Table: volume per atom and density for crystals that contain platinum

This table holds the volume per atom and density for 10 crystals that contain platinum. None of it is measured: the numbers were computed with PBEsol+D3, using GPAW 26.7.0.

| crystal | volume per atom (Å³) | density (g/cm³) |
|---|---|---|
| PtSe2 (CdI2 type) | 18.8 | 10.4 |
| PtS (P4_2/mmc) | 17.9 | 10.5 |
| Ti3Pt (Pm-3n) | 14.8 | 9.5 |
| PtMo3 (Cu3Au type) | 14.7 | 13.6 |
| PtMo (WC type) | 14.6 | 16.5 |
| TiPt3 (Cu3Au type) | 14.4 | 18.3 |
| MnPt3 (Cu3Au type) | 14.2 | 18.8 |
| NiPt3 (Cu3Au type) | 13.7 | 19.5 |
| FePt (P4/mmm) | 13.1 | 15.9 |
| NiPt (P4/mmm) | 12.6 | 16.7 |

The volume per atom ranges from 12.6 Å³ for NiPt up to 18.8 Å³ for PtSe2. The density and the volume per atom mostly move in opposite directions here, with a few crystals out of step.

Take TiPt3 (density 18.3 g/cm³, volume per atom 14.4 Å³) and FePt (density 15.9 g/cm³, volume per atom 13.1 Å³). The first has the higher density, but its volume per atom is larger, which goes against the trend. The mean atomic mass of TiPt3 is 158.3 u, against 125.5 u for FePt. That is why TiPt3 is the denser of the two even though its volume per atom is larger, as density is mean atomic mass divided by volume per atom.